We start with a table of 10 films with (010) faces. Its columns show the minimum direct gap, surface energy, mean nearest-neighbour distance and ionisation energy, each calculated with VASP at the r2SCAN level.

| crystal | crystal structure | film | minimum direct gap (eV) | surface energy (J/m²) | mean nearest-neighbour distance (Å) | ionisation energy (eV) |
|---|---|---|---|---|---|---|
| Mg3ZnCd2Te6(010) | Cm | 13.6 Å | 2.3 | 0.3 | 2.72 | 5.8 |
| In3Sb2As(010) | Imm2 | 13.5 Å | 0.6 | 0.4 | 2.71 | 4.8 |
| GaAlSb2(010) | Pmc2_1 | 15.0 Å | 1.0 | 0.6 | 2.65 | 4.8 |
| AlIn2SbP2(010) | Imm2 | 8.6 Å | 1.0 | 0.7 | 2.52 | 4.8 |
| PbF2(010) | Pnma | 5.8 Å | 4.8 | 0.4 | 2.37 | 6.3 |
| ZnSiAsP(010) | Cc | 7.7 Å | 1.1 | 0.9 | 2.29 | 5.5 |
| ScInN2(010) | Pmmn | 4.6 Å | 2.1 | 1.1 | 2.22 | 4.2 |
| Nb2O5(010) | Pmmn | 12.9 Å | 2.7 | 0.8 | 1.86 | 6.1 |
| Ge2SnN4(010) | P2_1/m | 8.0 Å | 0.5 | 1.9 | 1.84 | 6.0 |
| V2CdO6(010) | C2/m | 7.2 Å | 3.1 | 0.6 | 1.74 | 7.8 |

There is a tendency here: the larger the mean nearest-neighbour distance, the lower the surface energy. It does not hold for every pair. Compared with V2CdO6(010), ZnSiAsP(010) has the larger mean nearest-neighbour distance (2.29 Å against 1.74 Å), yet its surface energy of 0.9 J/m² is higher than the 0.6 J/m² of V2CdO6(010). GaAlSb2(010) and PbF2(010) form another exception: GaAlSb2(010) has the larger mean nearest-neighbour distance (2.65 Å against 2.37 Å), yet its surface energy of 0.6 J/m² is higher than that of PbF2(010), which is 0.4 J/m². The surface energy ranges from 0.3 J/m² for Mg3ZnCd2Te6(010) up to 1.9 J/m² for Ge2SnN4(010). Nb2O5(010) and Ge2SnN4(010) have nearly the same mean nearest-neighbour distance (1.86 Å and 1.84 Å), but their surface energy differs clearly: 0.8 J/m² against 1.9 J/m².